### Screening crystals of space group P-4m2 that contain oxygen by formation energy, band gap and density of states near the Fermi level

This screening covered 7 crystals of space group P-4m2 that contain oxygen. Their formation energy, band gap and density of states near the Fermi level were computed with PBE in SIESTA 5.4.2 and are collected in the table. The mean atomic mass is not a calculated result. It follows directly from the chemical formula.

| crystal | mean atomic mass (u) | formation energy (eV/atom) | band gap (eV) | DOS within 0.2 eV of the Fermi level (states/eV per atom) |
|---|---|---|---|---|
| ZrNbO4 | 41.4 | -2.9940 | 0.00 | 0.646 |
| Ba3Hf3Al2O2 | 103.3 | -0.7730 | 0.00 | 0.517 |
| ScSbO4 | 38.5 | -2.0777 | 0.00 | 0.023 |
| CdCoO2 | 50.8 | -0.8879 | 0.00 | 0.473 |
| ZnCuO2 | 40.2 | -0.9098 | 0.00 | 0.634 |
| CdCuO2 | 52.0 | -0.8588 | 0.00 | 0.264 |
| TiNbO4 | 34.1 | -2.7274 | 0.00 | 0.651 |

Ba3Hf3Al2O2 has the highest formation energy in the set, at -0.7730 eV/atom, while the lowest formation energy belongs to ZrNbO4, at -2.9940 eV/atom. Where the formation energy is higher, the mean atomic mass is usually higher too. The trend has exceptions. ScSbO4 has a higher formation energy than ZrNbO4 (-2.0777 eV/atom against -2.9940 eV/atom), yet its mean atomic mass, 38.5 u, is lower than that of ZrNbO4, 41.4 u.